The values in the table below are the density of states near the Fermi level and maximum atomic spin moment of 11 crystals of space group Pm-3m that contain nitrogen, calculated with r2SCAN using VASP. The crystal structures themselves had been relaxed beforehand with PBEsol.

\begin{tabular}{lrr}
\hline
crystal & DOS within 0.2 eV of the Fermi level (states/eV per atom) & max. spin moment of an atom (μB) \\
\hline
Mn3ZnN & 0.526 & 3.056 \\
Mn3NiN & 0.607 & 3.112 \\
GaFe3N & 0.566 & 2.103 \\
GaCo3N & 0.345 & 1.076 \\
HfCr3N4 & 0.195 & 2.799 \\
Mn3GaN & 0.686 & 2.866 \\
Hf3CrN4 & 0.268 & 3.313 \\
Li3IrN & 0.414 & 1.781 \\
Fe4N & 0.582 & 3.019 \\
Ni4N & 1.284 & 0.763 \\
Mn4N & 0.807 & 3.412 \\
\hline
\end{tabular}

The largest maximum atomic spin moment belongs to Mn4N and the smallest maximum atomic spin moment belongs to Ni4N, with values of 3.412 μB and 0.763 μB. As far as this table goes, the maximum atomic spin moment shows no clear dependence on the density of states near the Fermi level.